Results for crystals of three elements: mean nearest-neighbour distance and band gap

The table below gives the mean nearest-neighbour distance and band gap of 6 crystals of three elements. All values were calculated with LDA in CP2K.

\begin{tabular}{lrr}
\hline
crystal & mean nearest-neighbour distance (Å) & band gap (eV) \\
\hline
AlGa3O6 (Cm) & 1.848 & 2.7 \\
AlIn5N6 (P-6m2) & 2.041 & 0.0 \\
LaAgO2 (P6\_3/mmc) & 2.106 & 2.9 \\
ScVSi2 (Pmn2\_1) & 2.449 & 0.0 \\
Mg2TeS (P3m1) & 2.529 & 1.3 \\
GeSn3C4 (Pmm2) & 1.983 & 0.0 \\
\hline
\end{tabular}

For this set of crystals, the band gap and the mean nearest-neighbour distance appear to vary independently of each other. As a rule, LDA yields band gaps below the measured values.